The volume per atom and density of crystals that contain niobium compared

For this exercise we take 13 crystals that contain niobium and tabulate their volume per atom and density, values that were calculated with PBE+D3(BJ) using VASP. The mean atomic mass is fixed by the formula, so it is not among the calculated results.

```
crystal      structure  volume per atom (Å³)  density (g/cm³)  mean atomic mass (u)
NbGaTe4           P2/m                  26.8            6.941                   112
NbMo3Te4Se4       P3m1                  22.1            7.543                   101
NbRe3Se4S4          Pm                  18.7            8.101                    91
Nb2Mo2Se7S        P3m1                  20.1            6.631                    80
NbWSeS3           C2/m                  18.7            6.699                    75
NbSbP2Br2        P-6m2                  21.2            5.685                    73
NbSbAs2Cl2       P-6m2                  21.1            5.714                    73
Nb3MoSe4S4          Pm                  19.6            5.773                    68
NbReWMoS8         Pmm2                  17.2            6.560                    68
Nb3SeS5             Cm                  18.9            5.053                    58
NbS2            P6_3mc                  18.6            4.679                    52
NbCoS4           P-6m2                  17.1            4.531                    47
NbFeS4           P-6m2                  17.1            4.482                    46
```

If we order the crystals by mean atomic mass, the volume per atom mostly increases along the list, so a higher mean atomic mass tends to come with a larger volume per atom. A case that runs against it is NbRe3Se4S4, whose mean atomic mass of 91 u exceeds the 73 u of NbSbP2Br2, while its volume per atom of 18.7 Å³ is smaller than the value for NbSbP2Br2, 21.2 Å³. Once more the tendency fails for NbWSeS3 and Nb3MoSe4S4. Of the two, NbWSeS3 shows the higher mean atomic mass, 75 u against 68 u, but NbWSeS3's volume per atom of 18.7 Å³ is smaller than the value of 19.6 Å³ obtained for Nb3MoSe4S4.